## Debye temperature and longitudinal speed of sound for a set of crystals of four elements

For 6 crystals of four elements, we calculated the Debye temperature and longitudinal speed of sound using WC as implemented in GPAW 26.7.0, and the results are collected here. The mean atomic mass is not a calculated result but follows directly from the formula.

```
crystal,mean atomic mass (u),elastic Debye temperature (K),longitudinal speed of sound (km/s)
Al2TeSeS (Cc),59,247,3.7
CuSnPF (P4/mmm),58,337,4.8
AlGaB2As4 (P-42m),52,455,6.1
BaGe2PbO6 (Fm-3m),59,546,6.3
SrGe2PbO6 (Fm-3m),54,579,6.6
AlB2AsP2 (I-4m2),31,678,8.4
```

Sorting the crystals by the longitudinal speed of sound gives exactly the same order as sorting them by the Debye temperature. In this set, the longitudinal speed of sound spans 3.7 km/s (Al2TeSeS) to 8.4 km/s (AlB2AsP2).